**Data for crystals that contain hafnium: calculated longitudinal speed of sound, bulk modulus, Young's modulus and volume per atom**

We calculated the longitudinal speed of sound, bulk modulus, Young's modulus and volume per atom of 13 crystals that contain hafnium with MACE-MPA-0. The calculations were run in MACE, and the results are collected in the table below.

| crystal | longitudinal speed of sound (km/s) | bulk modulus (GPa) | Young's modulus (GPa) | volume per atom (Å³) |
|---|---|---|---|---|
| HfSn3Se4S4 (R-3m) | 3.30 | 30.99 | 47.8 | 26.02 |
| Mg2HfSiO6 (Cc) | 5.77 | 100.45 | 128.1 | 11.64 |
| HfTaGe2O8 (C222) | 5.50 | 136.93 | 144.1 | 12.66 |
| HfNbO4 (I-4m2) | 5.36 | 138.52 | 112.6 | 13.77 |
| Hf2CoNi3Si4 (C222) | 5.66 | 166.72 | 211.0 | 13.61 |
| KHf2BiO6 (P4/mmm) | 5.53 | 166.94 | 171.9 | 14.07 |
| SrCaHf2O6 (P4/mmm) | 6.44 | 167.31 | 226.9 | 14.00 |
| HfTaSi (Fmmm) | 4.89 | 179.35 | 226.1 | 17.34 |
| HfVMn (Imma) | 5.17 | 189.18 | 176.8 | 15.21 |
| ZrHfTi2N4 (P4mm) | 7.38 | 260.23 | 337.7 | 10.93 |
| Hf2Ta3O10 (C2/m) | 6.00 | 288.65 | 223.9 | 10.61 |
| HfNbN2 (Pmmn) | 6.93 | 310.07 | 423.4 | 11.24 |
| HfTa2NbC4 (R3m) | 7.13 | 343.83 | 524.1 | 11.51 |

As a rule, crystals with a larger volume per atom have a lower longitudinal speed of sound, though the tendency is not strict. One exception is SrCaHf2O6. Its volume per atom is larger than that of HfTaGe2O8 (14.00 Å³ against 12.66 Å³), yet its longitudinal speed of sound is higher (6.44 km/s against 5.50 km/s). The volume per atom ranges from 10.61 Å³ for Hf2Ta3O10 to 26.02 Å³ for HfSn3Se4S4.